### Elastic constant C11, density and elastic constant C13 of crystals of space group P4/nmm

For 9 crystals of space group P4/nmm, the table gives elastic constant C11, density and elastic constant C13. The values come from SevenNet-0 calculations run in SevenNet.

```
crystal     C11 (GPa)  density (g/cm³)  C13 (GPa)
TaNbN             319           11.892      159.6
LiPd2AsO4          58            5.730       31.9
TaPd              219           14.235      180.2
Mn2Al2SiGe        146            5.056      107.3
LaMnAs             73            7.107       37.9
PdIrGe            178           13.090      144.2
ZrIrP2            228            8.939      115.6
ZrHfN2            388           10.299      195.8
BaSrHfTiO6        292            6.648       91.5
```

As a rule, the entries with a higher elastic constant C13 are also those with a higher elastic constant C11. Compare PdIrGe with BaSrHfTiO6. PdIrGe has the higher elastic constant C13, 144.2 GPa against 91.5 GPa, and still its elastic constant C11 of 178 GPa is lower than the 292 GPa of BaSrHfTiO6. Elastic constant C11 ranges from 58 GPa for LiPd2AsO4 up to 388 GPa for ZrHfN2.